For each of 10 crystals of space group P-3m1, the table gives the Debye temperature, density and shear modulus as calculated with PET-OMat-S in UPET.

```
crystal    elastic Debye temperature (K)  density (g/cm³)  shear modulus (GPa)
AuPd5Sn6                           180.7             9.42                   21
LuY2Cd3                            215.4             7.39                   27
Sc2Al3Ni                           370.4             3.78                   30
NiPtSn2                            249.2            10.66                   42
Co2PdSi6                           413.5             5.23                   46
Ta4V6SiPb                          329.8            11.16                   68
TaNbC                              406.2            11.20                   98
Sc2InN3                            633.8             5.68                  110
TaNb2C3                            604.3             9.81                  165
ZrWMo2N4                           668.5            10.23                  203
```

As a tendency, a higher shear modulus goes with a higher Debye temperature. Compare NiPtSn2 with Sc2Al3Ni: the shear modulus is 42 GPa against 30 GPa, so higher for NiPtSn2, while the Debye temperature of NiPtSn2 is lower, 249.2 K against 370.4 K. ZrWMo2N4 has the highest shear modulus (203 GPa), while AuPd5Sn6 has the lowest shear modulus (21 GPa).